## Calculated mean nearest-neighbour distance and density for crystals of two elements

The table lists 7 crystals of two elements with their mean nearest-neighbour distance and density. We calculated these values with MEAM, using LAMMPS 22 Jul 2025. The mean atomic mass follows from the composition. It is not an output of the calculations.

```
crystal         mean nearest-neighbour distance (Å)  mean atomic mass (u)  density (g/cm³)
Co7Ni (Fm-3m)                                 2.498                 58.90            8.872
CoNi (Pmmn)                                   2.489                 58.81            8.870
CoCu5 (P2/m)                                  2.540                 62.78            8.859
CoCu2 (I4/mmm)                                2.545                 62.01            8.813
MnCo3 (R-3m)                                  2.435                 57.93            8.603
FeCo (R-3m)                                   2.506                 57.39            8.238
Fe3Co (R-3m)                                  2.460                 56.62            8.135
```

CoCu2 has the largest mean nearest-neighbour distance in the table, at 2.545 Å. MnCo3 has the smallest, at 2.435 Å. We observe a positive trend between the mean nearest-neighbour distance and the mean atomic mass. Exceptions may occur. Compare FeCo with CoNi. The mean nearest-neighbour distance is larger for FeCo (2.506 Å against 2.489 Å). The mean atomic mass is lower for FeCo (57.39 u against 58.81 u).